## A look at minimum direct gaps across crystals of space group Pm

Below you'll find the minimum direct gaps of 19 crystals of space group Pm. Everything was calculated in GPAW 26.7.0 at the PBE level. All structures had already been relaxed with rev-vdW-DF2 before these calculations. The mean atomic mass follows directly from the chemical formula, so no calculation was needed for it.

```
crystal      mean atomic mass (u)  minimum direct gap (eV)
WSiSb2O8                    48.62                    2.192
WSiAs2O8                    40.81                    2.150
WSiBi2O8                    63.16                    1.878
WSiP2O8                     33.49                    1.263
Ge3SnS4                     58.10                    1.188
Ge3SnSe2S2                  69.83                    1.011
Ge4Se3S                     69.94                    0.978
Mo4Te5Se3                  104.89                    0.859
Ge2Sn2Se3S                  81.46                    0.852
Ge3SnSe4                    81.56                    0.809
Sn4Se3S                     92.98                    0.736
Ge8TeSe4S3                  70.04                    0.713
Sn8TeSe5S2                  96.02                    0.707
Ge8TeSe5S2                  72.98                    0.700
MoTeS                       85.20                    0.644
GeSnTeSe                    99.48                    0.565
Ge2Sn2TeSe3                 93.40                    0.556
Sn8Te2Se3S3                 96.12                    0.532
Ge4Te2SeS                   82.09                    0.495
```

WSiSb2O8 has the largest minimum direct gap here, 2.192 eV. At the other end is Ge4Te2SeS, with 0.495 eV. Mean atomic mass and minimum direct gap mostly pull in opposite directions in this table. One exception is Mo4Te5Se3 against Ge4Te2SeS: Mo4Te5Se3 has the higher mean atomic mass (104.89 u versus 82.09 u), but its minimum direct gap is larger, 0.859 eV versus 0.495 eV.